## Density, formation energy and lattice parameter a in crystals of space group R3m that contain selenium

I ran PBE+D3(BJ) calculations in CP2K 2026.2 for 11 crystals of space group R3m that contain selenium, and the table collects the resulting density, formation energy and lattice parameter a.

```
crystal	density (g/cm³)	formation energy (eV/atom)	a (Å)
ZnCdSeS	4.99	-0.71	4.08
Ga2SeS	4.53	-0.66	3.69
ZnCdTeSe	5.57	-0.55	4.33
AlGaTeSe2	5.51	-0.54	3.76
GaInTeSe2	6.26	-0.42	3.98
Sb2TeSeS	5.93	-0.25	4.07
GaAsTeSe2	5.98	-0.23	3.87
HgPbTeSe	6.68	-0.15	4.68
SbAsTe2Se	6.38	-0.12	4.07
AgBiTeSe	6.64	-0.07	4.86
BiSe3	7.33	0.06	3.95
```

The formation energy and the density largely move in step: the higher the one, the higher the other, as a rule. Ga2SeS and ZnCdSeS break the pattern. With -0.66 eV/atom, Ga2SeS has the higher formation energy (against -0.71 eV/atom for ZnCdSeS), while its density of 4.53 g/cm³ is lower than the 4.99 g/cm³ of ZnCdSeS. BiSe3 has the highest density here (7.33 g/cm³), while Ga2SeS sits at the other end with 4.53 g/cm³. On average, the density is 5.15 g/cm³ for the 3 crystals that contain sulfur and 6.29 g/cm³ for the rest.